We calculated the density of states near the Fermi level and work function of 8 films with (111) faces with PBE in SIESTA 5.4.2 and give the results in the table. Structural relaxation was done first, with PBEsol, and the calculations here were run on the resulting structures.

| crystal | crystal structure | film | DOS within 0.2 eV of the Fermi level (states/eV per atom) | work function (eV) |
|---|---|---|---|---|
| La3H4Br2(111) | – | 10 Å, Br at the surface | 0.275 | 4.313 |
| La3H4N2(111) | – | 10 Å, N at the surface | 0.340 | 3.785 |
| W(111) | bcc | 6.4 Å | 0.909 | 3.618 |
| ScIr3(111) | Cu3Au type | 11.2 Å | 1.028 | 4.216 |
| Fe3Ni(111) | Cu3Au type | 10.0 Å | 1.187 | 4.691 |
| Co3Mo(111) | Cu3Au type | 4.1 Å | 1.258 | 4.759 |
| AuPd2(111) | – | 13 Å, Au at the surface | 1.305 | 5.282 |
| TaCo3(111) | Cu3Au type | 6.2 Å | 1.754 | 4.704 |

In most cases a crystal whose density of states near the Fermi level is higher than another's also has a work function that is larger. One case against the tendency: W(111) has a density of states near the Fermi level of 0.909 states/eV per atom and La3H4Br2(111) one of 0.275 states/eV per atom, but the work function of W(111) (3.618 eV) is smaller than that of La3H4Br2(111) (4.313 eV). The work function is largest for AuPd2(111) (5.282 eV) and smallest for W(111) (3.618 eV).